### Change in volume per atom, maximum gap near the Fermi level and distance to the site's neighbours for a set of point defects in crystals that contain germanium

Calculations with LDA in CP2K 2026.2 gave the change in volume per atom, maximum gap near the Fermi level and distance to the site's neighbours of 9 point defects in crystals that contain germanium, which are listed here.

| crystal | crystal structure | defect | change in volume (%) | max. gap near the Fermi level (eV) | mean distance to neighbours (Å) |
|---|---|---|---|---|---|
| Si3Ge | Pmm2 | 5.56% Ga | 0.6 | 0.240 | 2.37 |
| Si3Ge4Sn | Pmm2 | Al-doped, cell of 32 atoms | 0.6 | 0.350 | 2.42 |
| SiGe6 | Cm | Al-doped, cell of 28 atoms | 0.5 | 0.234 | 2.43 |
| ZnGeP2 | I-42d | In-doped, cell of 40 atoms | 1.4 | 1.101 | 2.50 |
| SiGe | wurtzite | 5.56% Ga | 0.3 | 0.321 | 2.39 |
| SiGe3 | C2/m | 4.17% Al | 0.3 | 0.264 | 2.41 |
| Si6Ge5C | Cm | 20% P | −3.2 | 0.241 | 2.28 |
| SiGeO4 | Cmmm | Ga-doped, cell of 24 atoms | 3.6 | 3.163 | 1.92 |
| GeSnO4 | I-4m2 | In-doped, cell of 30 atoms | 1.1 | 1.446 | 2.11 |

The largest maximum gap near the Fermi level in the table belongs to Ga-doped SiGeO4, at 3.163 eV. The smallest maximum gap near the Fermi level belongs to Al-doped SiGe6, at 0.234 eV. As a rule, though with exceptions, the crystals with a larger change in volume per atom also have a larger maximum gap near the Fermi level. The tendency does not hold for Si3Ge with 5.56% Ga and SiGe with 5.56% Ga. The change in volume per atom of Si3Ge with 5.56% Ga is larger, 0.6 % against 0.3 %, but its maximum gap near the Fermi level, 0.240 eV, is smaller than that of SiGe with 5.56% Ga, 0.321 eV.